### Screening results: formation energy and mean nearest-neighbour distance for crystals of space group R3

This table brings together the formation energy and mean nearest-neighbour distance of 8 crystals of space group R3. The numbers come from calculations with MACE-MPA-0 in MACE 0.3.16.

```
crystal      formation energy (eV/atom)  mean nearest-neighbour distance (Å)
Mn3MoGe4                         -0.162                                2.454
Mn3FeGe4                         -0.145                                2.398
Al8AsP7                          -0.443                                2.345
BaSrScBiO6                       -2.561                                2.227
LaScAlBiO6                       -2.811                                2.047
Li2NbSbO6                        -2.194                                1.991
Li4TaNb3O12                      -2.704                                1.944
TiBe2GeO6                        -2.427                                1.667
```

The mean nearest-neighbour distance and the formation energy follow each other fairly well. A larger mean nearest-neighbour distance usually means a higher formation energy. An exception to this trend shows up with LaScAlBiO6 and TiBe2GeO6. Although LaScAlBiO6 has the larger mean nearest-neighbour distance of the two (2.047 Å against 1.667 Å), its formation energy is lower, at -2.811 eV/atom against -2.427 eV/atom. Mn3MoGe4 stands out with the largest mean nearest-neighbour distance in the table (2.454 Å), and TiBe2GeO6 has the smallest mean nearest-neighbour distance (1.667 Å).